The following table reports calculated values of the volume per atom and formation energy for 20 crystals that contain holmium, obtained at the PBE level in VASP.

| crystal | volume per atom (Å³) | formation energy (eV/atom) |
|---|---|---|
| Ba2HoCoSe5 (P-1) | 28.8 | -1.721 |
| Ho2NiS4 (Pnma) | 20.2 | -1.710 |
| Ho2CoGe2 (C2/m) | 19.6 | -0.754 |
| HoFe4P2 (P4_2/mnm) | 12.6 | -0.706 |
| Ho2Ti2Mn4Si7 (I4/mmm) | 14.8 | -0.563 |
| HoAl4Ni (Cmcm) | 17.2 | -0.546 |
| Ho2MnGe3 (P6/mmm) | 20.1 | -0.531 |
| Ho2NiB10 (Pbam) | 9.7 | -0.502 |
| Ho3Co2Ru6B6 (Fmmm) | 12.8 | -0.492 |
| Ho2Ga8Co (P4/mmm) | 18.1 | -0.483 |
| HoGa7Ni3 (R-3c) | 15.8 | -0.414 |
| Ho3Er9Mn2Bi4 (Pm) | 27.8 | -0.399 |
| HoMnGa3 (P4/mmm) | 17.8 | -0.393 |
| HoGa3Fe2 (Cmcm) | 16.2 | -0.333 |
| Ho2Mn3Pd3 (P6_3/mmc) | 17.4 | -0.265 |
| HoCrC2 (Cmcm) | 11.6 | -0.246 |
| Ho10MnIn3 (P6_3/mmc) | 27.8 | -0.223 |
| Ho3Cr6NiC2 (Ama2) | 14.5 | 0.061 |
| Ho2In12Fe7Ag4 (Cmmm) | 20.7 | 0.141 |
| Ho3Mg2V6 (Im-3m) | 19.5 | 0.323 |

Within this table, the formation energy and the volume per atom show no clear relation to each other. The formation energy spans the range from -1.721 eV/atom for Ba2HoCoSe5 to 0.323 eV/atom for Ho3Mg2V6.